Calculations with SevenNet-0 in SevenNet gave the maximum shift of a host atom, defect formation energy and outward shift of the neighbours listed here for 9 point defects in crystals that contain silicon.

| crystal | crystal structure | defect | max. shift of a host atom (Å) | defect formation energy (eV) | mean outward shift of neighbours (Å) |
|---|---|---|---|---|---|
| Si2Ge3Sn | Cm | Sn-on-Si antisite (next to 2 Ge, 1 Si and 1 Sn), cell of 36 atoms | 0.2 | 0.32 | 0.177 |
| Mn3Si | Fm-3m | Mn vacancy (next to 4 Mn and 4 Si), cell of 31 atoms | 0.1 | 0.79 | −0.077 |
| Co4Si3Ge | R3 | Co vacancy (next to 6 Co, 1 Ge and 6 Si), cell of 31 atoms | 0.1 | 1.13 | −0.015 |
| SiGeSn2 | P3m1 | Sn vacancy (site 3 of 4), cell of 31 atoms | 0.8 | 1.85 | −0.373 |
| Si5Sn | P-1 | Si vacancy (site 1 of 5), cell of 23 atoms | 0.8 | 2.46 | 0.333 |
| NiPtSi | P3m1 | Si vacancy (next to 3 Ni and 4 Pt), cell of 23 atoms | 0.1 | 2.57 | −0.029 |
| Si5GeN8 | I-4 | N vacancy (next to 1 Ge and 2 Si), cell of 27 atoms | 0.3 | 3.63 | −0.102 |
| MgZnSiO4 | Imma | Si-on-Mg antisite, cell of 28 atoms | 0.5 | 4.10 | −0.029 |
| Ta3SiC4 | P-43m | Ta vacancy, cell of 31 atoms | 0.3 | 4.59 | 0.288 |

No clear relation between defect formation energy and outward shift of the neighbours showed up in this table.

Energies were computed for neutral defects, with the pure elements as the reference for exchanged atoms.